Crystals of space group Cc: volumes per atom

The volumes per atom given here for 13 crystals of space group Cc are computed values. They come from PET-MAD-S 1.6 calculations carried out with UPET. The mean atomic mass is given for reference. It is obtained from the formula, not from the calculations.

```
crystal   mean atomic mass (u)  volume per atom (Å³)
SiO2                        20                14.953
YAlGaN3                     38                12.809
SiGeAs2O                    53                20.811
Cu2SnS3                     57                19.982
Ga3AsP2                     58                21.042
AlGaTeS2                    58                25.832
LiAsSe2                     60                22.759
AlAgSeS                     61                22.822
GaAlAs2                     62                22.898
In2S3                       65                26.103
Cu2GeSe3                    73                21.584
Al2GaSb3                    81                29.348
BaSeS                       83                31.768
```

The mean atomic mass generally increases with the volume per atom. This holds for most, though not necessarily all, of the crystals. AlGaTeS2 and Cu2GeSe3 run against this trend. AlGaTeS2 has the larger volume per atom (25.832 Å³ against 21.584 Å³). Yet its mean atomic mass is lower, at 58 u against 73 u. The 5 crystals that contain sulfur have a mean volume per atom of 25.301 Å³. For the others, the mean is 20.776 Å³.